### Calculated linear thermal expansion coefficient at 300 K and elastic constant C12 across crystals that contain silver

This table gives the linear thermal expansion coefficient at 300 K and elastic constant C12 of 12 crystals that contain silver. Every value was computed with PET-OMAD-S using UPET.

```json
[
  {"crystal": "AgAu3", "structure": "Cu3Au type", "linear thermal expansion at 300 K (×10⁻⁶/K)": 16, "C12 (GPa)": 132},
  {"crystal": "ScAg4", "structure": "I4/m", "linear thermal expansion at 300 K (×10⁻⁶/K)": 14, "C12 (GPa)": 83},
  {"crystal": "AlAg", "structure": "NiAs type", "linear thermal expansion at 300 K (×10⁻⁶/K)": 5, "C12 (GPa)": 112},
  {"crystal": "BaAgBi", "structure": "P6_3/mmc", "linear thermal expansion at 300 K (×10⁻⁶/K)": 23, "C12 (GPa)": 29},
  {"crystal": "AgBiS2", "structure": "R-3m", "linear thermal expansion at 300 K (×10⁻⁶/K)": 23, "C12 (GPa)": 55},
  {"crystal": "Li2AgSn", "structure": "F-43m", "linear thermal expansion at 300 K (×10⁻⁶/K)": 23, "C12 (GPa)": 48},
  {"crystal": "Li2AgPb", "structure": "F-43m", "linear thermal expansion at 300 K (×10⁻⁶/K)": 28, "C12 (GPa)": 42},
  {"crystal": "LiAlAg2", "structure": "Heusler", "linear thermal expansion at 300 K (×10⁻⁶/K)": 21, "C12 (GPa)": 70},
  {"crystal": "Ag3Au", "structure": "Cu3Au type", "linear thermal expansion at 300 K (×10⁻⁶/K)": 15, "C12 (GPa)": 103},
  {"crystal": "InAgSe2", "structure": "R-3m", "linear thermal expansion at 300 K (×10⁻⁶/K)": 20, "C12 (GPa)": 50},
  {"crystal": "ScAgSn", "structure": "half-Heusler", "linear thermal expansion at 300 K (×10⁻⁶/K)": 12, "C12 (GPa)": 65},
  {"crystal": "MgCdAg2", "structure": "Heusler", "linear thermal expansion at 300 K (×10⁻⁶/K)": 23, "C12 (GPa)": 78}
]
```

In general, a larger linear thermal expansion coefficient at 300 K goes with a lower elastic constant C12 in this table. Consider MgCdAg2 and InAgSe2. Although the linear thermal expansion coefficient at 300 K of MgCdAg2 is larger (23 ×10⁻⁶/K against 20 ×10⁻⁶/K), its elastic constant C12 is higher: 78 GPa against 50 GPa. AgAu3 is another exception: its linear thermal expansion coefficient at 300 K is larger than that of ScAgSn (16 ×10⁻⁶/K vs. 12 ×10⁻⁶/K), yet its elastic constant C12 is higher (132 GPa vs. 65 GPa). Among all entries, AgAu3 shows the highest elastic constant C12 (132 GPa) and BaAgBi the lowest (29 GPa).